**Calculated degree of spin polarisation near the Fermi level and density of states near the Fermi level of crystals that contain chromium**

Calculated values of the degree of spin polarisation near the Fermi level and density of states near the Fermi level are reported for 20 crystals that contain chromium. GPAW was used throughout, with LDA as the method. The crystal structures had been relaxed beforehand with rev-vdW-DF2.

```json
[
  {"crystal": "Zn2CrSe4", "structure": "P-42m", "degree of spin polarisation (%)": 100, "DOS within 0.2 eV of the Fermi level (states/eV per atom)": 0.390},
  {"crystal": "Cr2PIBr2", "structure": "Pmm2", "degree of spin polarisation (%)": 99, "DOS within 0.2 eV of the Fermi level (states/eV per atom)": 0.331},
  {"crystal": "Cr2SeI2O", "structure": "Pmm2", "degree of spin polarisation (%)": 97, "DOS within 0.2 eV of the Fermi level (states/eV per atom)": 0.466},
  {"crystal": "CrS2", "structure": "CdI2 type", "degree of spin polarisation (%)": 84, "DOS within 0.2 eV of the Fermi level (states/eV per atom)": 0.734},
  {"crystal": "Cr2BiIBr2", "structure": "Pmm2", "degree of spin polarisation (%)": 83, "DOS within 0.2 eV of the Fermi level (states/eV per atom)": 0.501},
  {"crystal": "CrSbS3", "structure": "P3m1", "degree of spin polarisation (%)": 77, "DOS within 0.2 eV of the Fermi level (states/eV per atom)": 0.465},
  {"crystal": "CrSe2", "structure": "CdI2 type", "degree of spin polarisation (%)": 75, "DOS within 0.2 eV of the Fermi level (states/eV per atom)": 0.620},
  {"crystal": "VCrTe4", "structure": "P2/m", "degree of spin polarisation (%)": 68, "DOS within 0.2 eV of the Fermi level (states/eV per atom)": 0.783},
  {"crystal": "CrPtSe4", "structure": "P-3m1", "degree of spin polarisation (%)": 62, "DOS within 0.2 eV of the Fermi level (states/eV per atom)": 0.400},
  {"crystal": "CrPCl", "structure": "P-6m2", "degree of spin polarisation (%)": 61, "DOS within 0.2 eV of the Fermi level (states/eV per atom)": 0.791},
  {"crystal": "CrCuIN", "structure": "R3m", "degree of spin polarisation (%)": 56, "DOS within 0.2 eV of the Fermi level (states/eV per atom)": 0.573},
  {"crystal": "CrTe2", "structure": "P-3m1", "degree of spin polarisation (%)": 53, "DOS within 0.2 eV of the Fermi level (states/eV per atom)": 0.534},
  {"crystal": "Cr2TeSe", "structure": "P4mm", "degree of spin polarisation (%)": 41, "DOS within 0.2 eV of the Fermi level (states/eV per atom)": 0.932},
  {"crystal": "CrWTe4", "structure": "P-6m2", "degree of spin polarisation (%)": 35, "DOS within 0.2 eV of the Fermi level (states/eV per atom)": 0.552},
  {"crystal": "CrMoTe4", "structure": "P-6m2", "degree of spin polarisation (%)": 31, "DOS within 0.2 eV of the Fermi level (states/eV per atom)": 0.580},
  {"crystal": "TaCrTe4", "structure": "P-6m2", "degree of spin polarisation (%)": 27, "DOS within 0.2 eV of the Fermi level (states/eV per atom)": 0.862},
  {"crystal": "CrNiAs2Se6", "structure": "C2", "degree of spin polarisation (%)": 14, "DOS within 0.2 eV of the Fermi level (states/eV per atom)": 0.282},
  {"crystal": "CrPTe3", "structure": "C2/m", "degree of spin polarisation (%)": 9, "DOS within 0.2 eV of the Fermi level (states/eV per atom)": 0.379},
  {"crystal": "CrPSe3", "structure": "C2/m", "degree of spin polarisation (%)": 9, "DOS within 0.2 eV of the Fermi level (states/eV per atom)": 0.380},
  {"crystal": "Zn3CrTl2Se4", "structure": "P-4m2", "degree of spin polarisation (%)": 6, "DOS within 0.2 eV of the Fermi level (states/eV per atom)": 0.439}
]
```

When the degree of spin polarisation near the Fermi level is compared with the density of states near the Fermi level, no clear pattern emerges. When the crystals are grouped, the 4 that contain iodine show a mean degree of spin polarisation near the Fermi level of 84 %, while the remainder show 47 %.